**Crystals of space group P4/mmm that contain oxygen: band gap and mean nearest-neighbour distance**

The table lists 8 crystals of space group P4/mmm that contain oxygen with their band gap and mean nearest-neighbour distance. We calculate all values with PBE in Quantum ESPRESSO.

| crystal | band gap (eV) | mean nearest-neighbour distance (Å) |
|---|---|---|
| CuScO2 | 0.000 | 2.0513 |
| CaFe2PbO6 | 0.000 | 2.0630 |
| VGaPb2O6 | 0.000 | 2.0674 |
| LiLaTi2O6 | 2.054 | 2.0893 |
| La2AlBiO6 | 0.000 | 2.1394 |
| ScTaSn2O6 | 1.619 | 2.1487 |
| KScZr2O6 | 1.662 | 2.1981 |
| CaMgO2 | 3.163 | 2.2931 |

The band gap and the mean nearest-neighbour distance tend to rise together. A larger band gap usually goes with a larger mean nearest-neighbour distance. ScTaSn2O6 has a band gap of 1.619 eV and a mean nearest-neighbour distance of 2.1487 Å. LiLaTi2O6 has a larger band gap, 2.054 eV. Its mean nearest-neighbour distance, 2.0893 Å, is nonetheless smaller. This pair goes against the trend. We cannot tell from these calculations whether all the crystals can be made. Some of them are so far only on paper.